Crystals of space group R-3m: volume per atom and density

The 9 crystals of space group R-3m in the table below are compared by their volume per atom and density. Every entry is a calculated value, obtained with optB88-vdW as implemented in CP2K.

```
crystal,volume per atom (Å³),density (g/cm³)
Ta5Nb,18.79,14.7
Pb2TeSe,33.71,7.6
SnPbSe2,29.98,6.7
Sn2TeSe,31.46,5.9
LaAgO2,19.88,5.8
Ge2TeSe,25.97,5.6
Y2CF,16.21,5.3
ZnAl,16.23,4.7
CdCN2,13.58,4.7
```

The sequence Ge2TeSe 5.6 g/cm³, Sn2TeSe 5.9 g/cm³, Pb2TeSe 7.6 g/cm³ exchanges one element for the next one down its group, and the density increases steadily along the way. Crystals with a higher density tend, on the whole, to have a larger volume per atom as well. The trend fails for Ta5Nb against Sn2TeSe: Ta5Nb leads in density (14.7 g/cm³ against 5.9 g/cm³), but its volume per atom is smaller (18.79 Å³ against 31.46 Å³). Density follows from two quantities: the mean atomic mass and the volume per atom. Dividing the first, in u, by the second, in Å³, and multiplying by 1.6605 yields the density in g/cm³.